A table of ionisation energy, band gap and electron affinity for films that contain sulfur

For 9 films that contain sulfur, we calculated the ionisation energy, band gap and electron affinity using PBEsol as implemented in GPAW with local orbitals, and the results are collected here. Structural relaxation was done separately, with r2SCAN.

| crystal | crystal structure | film | ionisation energy (eV) | band gap (eV) | electron affinity (eV) |
|---|---|---|---|---|---|
| HfTiS4(010) | Cmmm | 8.4 Å | 6.2 | 0.27 | 5.93 |
| BaMoS4(001) | I4_1/a | 8.1 Å | 5.8 | 1.26 | 4.52 |
| ZrHfS4(100) | I-4m2 | 10.1 Å | 6.1 | 0.80 | 5.29 |
| CdS(11-20) | wurtzite | 10.3 Å | 6.1 | 1.70 | 4.42 |
| Zn2BeS3(11-20) | P3m1 | 7.3 Å | 6.3 | 2.99 | 3.27 |
| Cd2SeS(100) | Pmn2_1 | 6.3 Å | 5.8 | 1.64 | 4.16 |
| ZnGa2S4(101) | I-42m | 4.7 Å | 6.2 | 2.23 | 3.96 |
| Pb3Se2S(11-20) | P-3m1 | 8.5 Å | 4.5 | 1.11 | 3.36 |
| Cd3SeS2(010) | Imm2 | 12.6 Å | 5.9 | 1.23 | 4.62 |

Zn2BeS3(11-20) shows the largest band gap in the table, at 2.99 eV, while HfTiS4(010) shows the smallest, at 0.27 eV. As a general tendency, the band gap is smaller in crystals whose electron affinity is larger. For CdS(11-20) and Pb3Se2S(11-20) the pattern is reversed: CdS(11-20) leads in electron affinity (4.42 eV against 3.36 eV), yet its band gap is larger (1.70 eV against 1.11 eV).